Here are 10 crystals that contain nickel with their shear modulus, longitudinal speed of sound, Poisson's ratio and volume per atom, calculated with PET-OMat-S using UPET 0.3.1.

| crystal | shear modulus (GPa) | longitudinal speed of sound (km/s) | Poisson's ratio | volume per atom (Å³) |
|---|---|---|---|---|
| Li3CoNi5Ge3 (Imm2) | 35.95 | 5.012 | 0.3767 | 11.31 |
| Ti3Ni4Si (Pm) | 54.25 | 6.007 | 0.3495 | 12.98 |
| Ni6SbSe2 (I4mm) | 39.35 | 4.548 | 0.3495 | 14.17 |
| FeNi2Au (Pmma) | 55.45 | 4.432 | 0.3434 | 12.98 |
| Fe2CoNi (P2/m) | 63.93 | 5.629 | 0.3418 | 11.34 |
| Ni7PtSi8 (Cm) | 62.44 | 6.030 | 0.3332 | 12.56 |
| AlNi2Cu (Pmm2) | 64.52 | 5.782 | 0.3234 | 11.67 |
| CoNi2Cu (P3m1) | 75.47 | 5.651 | 0.3223 | 11.05 |
| CoNi2Cu (I-4m2) | 77.06 | 5.636 | 0.3164 | 11.02 |
| HfCoNi (P-4m2) | 72.01 | 4.695 | 0.3142 | 13.59 |

Of all the crystals here, Li3CoNi5Ge3 has the highest Poisson's ratio (0.3767) and HfCoNi the lowest (0.3142). Broadly speaking, a crystal with a higher shear modulus has a lower Poisson's ratio, but the pattern is not strict.

Against this, Fe2CoNi has a higher shear modulus than Ni7PtSi8 (63.93 GPa against 62.44 GPa), while its Poisson's ratio is higher: 0.3418 against 0.3332. Taking the 3 crystals that contain copper, the mean Poisson's ratio is 0.3207, against 0.3440 for the rest.